The table lists 9 films with (11-20) faces with their electron affinity, band gap, ionisation energy and surface energy, calculated with PBEsol in Quantum ESPRESSO 7.5.

| crystal | crystal structure | film | electron affinity (eV) | band gap (eV) | ionisation energy (eV) | surface energy (J/m²) |
|---|---|---|---|---|---|---|
| GaInAsN(11-20) | P3m1 | 7.5 Å | 4.52 | 0.571 | 5.09 | 0.531 |
| GaBiO3(11-20) | R3c | 8.3 Å | 4.16 | 2.304 | 6.47 | 1.038 |
| AlInAsP(11-20) | R3m | 8.2 Å | 4.11 | 1.228 | 5.34 | 0.678 |
| Cd2PCl(11-20) | R3m | 6.5 Å | 3.99 | 1.503 | 5.49 | 0.263 |
| GaIn2P3(11-20) | P3m1 | 4.1 Å | 3.72 | 1.773 | 5.49 | 0.567 |
| TiSiC2(11-20) | P3m1 | 6.5 Å | 3.48 | 0.843 | 4.32 | 2.098 |
| KSn2AsBr2(11-20) | P-6m2 | 4.2 Å | 3.26 | 1.244 | 4.50 | 0.215 |
| Sr2IN(11-20) | R-3m | 5.9 Å | 2.45 | 0.372 | 2.82 | 0.643 |
| SrCa3O4(11-20) | R-3m | 3.4 Å | 1.40 | 2.272 | 3.67 | 1.138 |

The ionisation energy and the electron affinity tend to rise together: a higher ionisation energy usually means a larger electron affinity. For Cd2PCl(11-20) and GaInAsN(11-20), the ionisation energy is 5.49 eV and 5.09 eV, and the electron affinity is 3.99 eV and 4.52 eV. Here the crystal with the higher ionisation energy has the smaller electron affinity, against the tendency. The electron affinity ranges from 1.40 eV for SrCa3O4(11-20) to 4.52 eV for GaInAsN(11-20).